# Films with (010) faces: surface energy and ionisation energy

The table holds 9 films with (010) faces with their surface energy and ionisation energy, all calculated with PBEsol using Quantum ESPRESSO.

<table>
<tr><th>crystal</th><th>crystal structure</th><th>film</th><th>surface energy (J/m²)</th><th>ionisation energy (eV)</th></tr>
<tr><td>ZrO2(010)</td><td>P2_1/c</td><td>5.2 Å</td><td>2.4</td><td>3.8</td></tr>
<tr><td>Li3Al2GaO6(010)</td><td>C2/m</td><td>8.5 Å</td><td>2.1</td><td>6.1</td></tr>
<tr><td>SiO2(010)</td><td>Cc</td><td>13.1 Å</td><td>1.8</td><td>6.5</td></tr>
<tr><td>Au2O3(010)</td><td>Fdd2</td><td>6.4 Å</td><td>1.3</td><td>6.5</td></tr>
<tr><td>Al2B2SbAs3(010)</td><td>Cm</td><td>9.3 Å</td><td>0.6</td><td>4.9</td></tr>
<tr><td>GaIn3P4(010)</td><td>Cm</td><td>4.1 Å</td><td>0.5</td><td>5.7</td></tr>
<tr><td>Na2MnCl4(010)</td><td>Pbam</td><td>5.9 Å</td><td>0.3</td><td>5.2</td></tr>
<tr><td>KHS(010)</td><td>P2_1/m</td><td>9.7 Å</td><td>0.2</td><td>4.9</td></tr>
<tr><td>Rb2K3Cl5(010)</td><td>C2/m</td><td>10.7 Å</td><td>0.2</td><td>5.5</td></tr>
</table>

The 4 crystals that contain oxygen have a mean surface energy of 1.9 J/m², the others one of 0.4 J/m². In these crystals the surface energy and the ionisation energy look unrelated.